## Table of Poisson's ratio, mean nearest-neighbour distance and shear modulus, crystals of space group P2

Here are Poisson's ratio, mean nearest-neighbour distance and shear modulus of 7 crystals of space group P2. Every number comes from a MACE-MPA-0 calculation in MACE.

```
crystal      Poisson's ratio  mean nearest-neighbour distance (Å)  shear modulus (GPa)
ZrTaVSi6              0.2319                                 2.54                122.6
SiSn3O8               0.2972                                 1.91                 94.4
MgHfTa2O8             0.3042                                 1.97                 71.3
YTaNbInO8             0.3493                                 1.99                 46.2
ZrHfTiGeO8            0.3750                                 1.95                 45.9
Hf2TiSi3O12           0.3344                                 1.70                 23.6
TiSiO4                0.1230                                 1.68                 20.3
```

Mean nearest-neighbour distance ranges from 1.68 Å for TiSiO4 to 2.54 Å for ZrTaVSi6. Sorting by shear modulus roughly sorts by mean nearest-neighbour distance as well, with a higher shear modulus usually meaning a larger mean nearest-neighbour distance. Compare SiSn3O8 with YTaNbInO8: shear modulus 94.4 GPa against 46.2 GPa, so SiSn3O8 has the higher shear modulus. Its mean nearest-neighbour distance, 1.91 Å, is still smaller than the 1.99 Å of YTaNbInO8.